Computed density, lattice parameter c and formation energy of crystals of space group Cm that contain nitrogen

For 6 crystals of space group Cm that contain nitrogen, density, lattice parameter c and formation energy were calculated with r2SCAN+D3(BJ)-ATM in the unnamed plane-wave code. The table sums up what came out.

| crystal | density (g/cm³) | c (Å) | formation energy (eV/atom) |
|---|---|---|---|
| B6PN5 | 3.4 | 6.41 | −0.84 |
| YSc2AlN4 | 4.7 | 5.62 | −1.85 |
| Sc2AlGaN4 | 5.0 | 5.30 | −1.47 |
| Sc2AlInN4 | 5.5 | 5.41 | −1.38 |
| NbW2CN2 | 13.3 | 5.79 | −0.66 |
| TaW2CN2 | 15.7 | 5.79 | −0.65 |

Of all the crystals listed, TaW2CN2 has the highest density (15.7 g/cm³) and B6PN5 the lowest (3.4 g/cm³). In most cases a higher density goes along with a higher formation energy. Sc2AlGaN4 goes against this: its density is higher than that of B6PN5 (5.0 g/cm³ against 3.4 g/cm³), yet its formation energy is lower (−1.47 eV/atom against −0.84 eV/atom). Taking the 3 crystals that contain scandium as one group, their mean density is 5.1 g/cm³, while the rest of the table averages 10.8 g/cm³.